# Elastic constant C44, shear modulus and elastic constant C13 for crystals that contain niobium

Each row holds one of 10 crystals that contain niobium. The columns give the elastic constant C44, shear modulus and elastic constant C13, calculated with PET-OMat-S in UPET.

<table>
<tr><th>crystal</th><th>structure</th><th>C44 (GPa)</th><th>shear modulus (GPa)</th><th>C13 (GPa)</th></tr>
<tr><td>NaNbO2</td><td>P6_3/mmc</td><td>44.74</td><td>88.92</td><td>23.7</td></tr>
<tr><td>ZrNbO4</td><td>P-4m2</td><td>30.96</td><td>66.07</td><td>60.5</td></tr>
<tr><td>NbMoGe4</td><td>P4/mmm</td><td>121.37</td><td>105.71</td><td>65.0</td></tr>
<tr><td>TiNbCoSi2</td><td>I-4m2</td><td>49.24</td><td>68.43</td><td>107.2</td></tr>
<tr><td>NbAl2Co</td><td>P4/mmm</td><td>101.35</td><td>72.80</td><td>118.9</td></tr>
<tr><td>TaNbGaCo3</td><td>P-6m2</td><td>61.55</td><td>84.89</td><td>136.1</td></tr>
<tr><td>HfNb2CrC4</td><td>R3m</td><td>176.55</td><td>153.60</td><td>159.7</td></tr>
<tr><td>Nb3V3Mn2</td><td>R3m</td><td>60.52</td><td>44.46</td><td>172.2</td></tr>
<tr><td>Ti2Nb3CrN6</td><td>P3m1</td><td>153.10</td><td>116.81</td><td>196.8</td></tr>
<tr><td>TiTa2Nb2N5</td><td>R-3m</td><td>153.92</td><td>87.19</td><td>258.0</td></tr>
</table>

The elastic constant C44 mostly rises with the elastic constant C13. Crystals with a higher elastic constant C13 usually show a higher elastic constant C44. Nb3V3Mn2 and NbMoGe4 form an exception. The elastic constant C13 of Nb3V3Mn2 is 172.2 GPa, against 65.0 GPa for NbMoGe4. The elastic constant C44 of Nb3V3Mn2 is 60.52 GPa, which is lower than the 121.37 GPa of NbMoGe4. Some crystals in this list exist only on paper. The calculations do not show whether they can be made.